Computed maximum atomic spin moment, distance to the site's neighbours, change in volume per atom and maximum gap near the Fermi level of point defects in crystals that contain hafnium

This table lists maximum atomic spin moment, distance to the site's neighbours, change in volume per atom and maximum gap near the Fermi level for 9 point defects in crystals that contain hafnium. All values were calculated with PBEsol in VASP 6.6.1.

| crystal | crystal structure | defect | max. spin moment of an atom (μB) | mean distance to neighbours (Å) | change in volume (%) | max. gap near the Fermi level (eV) |
|---|---|---|---|---|---|---|
| HfTiO4 | Cm | 16.7% Nb | 0.3 | 2.0206 | 1.2 | 3.09 |
| ZrHfO4 | P2_1/m | 12.5% N | 0.4 | 2.1443 | 2.2 | 2.42 |
| BaHf2PbO6 | Pmm2 | 4.17% N | 0.4 | 2.1508 | 0.6 | 2.73 |
| Hf2SiGeO8 | I-4 | V-doped, cell of 24 atoms | 1.0 | 2.0976 | -2.9 | 1.06 |
| Zr2HfTiO8 | P-42m | V-doped, cell of 24 atoms | 1.0 | 2.1600 | -2.0 | 1.72 |
| HfO2 | P4_2/nmc | N-doped, cell of 24 atoms | 0.4 | 2.0752 | 0.7 | 3.25 |
| ZrHfGe2O8 | I-4 | 12.5% Ga | 0.1 | 1.8562 | 0.4 | 3.93 |
| Hf2FeNiO6 | R3 | 25% Ga | 3.8 | 2.0320 | -5.5 | 0.37 |
| ZrHf3O8 | Amm2 | N-doped, cell of 24 atoms | 0.4 | 2.0765 | 0.6 | 3.07 |

The maximum gap near the Fermi level ranges from 0.37 eV for Hf2FeNiO6 with 25% Ga to 3.93 eV for ZrHfGe2O8 with 12.5% Ga. The maximum atomic spin moments mostly run against the maximum gaps near the Fermi level. A crystal with a larger maximum gap near the Fermi level usually has a smaller maximum atomic spin moment. Compare N-doped HfO2 with HfTiO4 with 16.7% Nb. The maximum gap near the Fermi level of N-doped HfO2, 3.25 eV, is larger than the 3.09 eV of HfTiO4 with 16.7% Nb. The maximum atomic spin moment of N-doped HfO2, 0.4 μB, is larger than the 0.3 μB of HfTiO4 with 16.7% Nb. This goes against the tendency.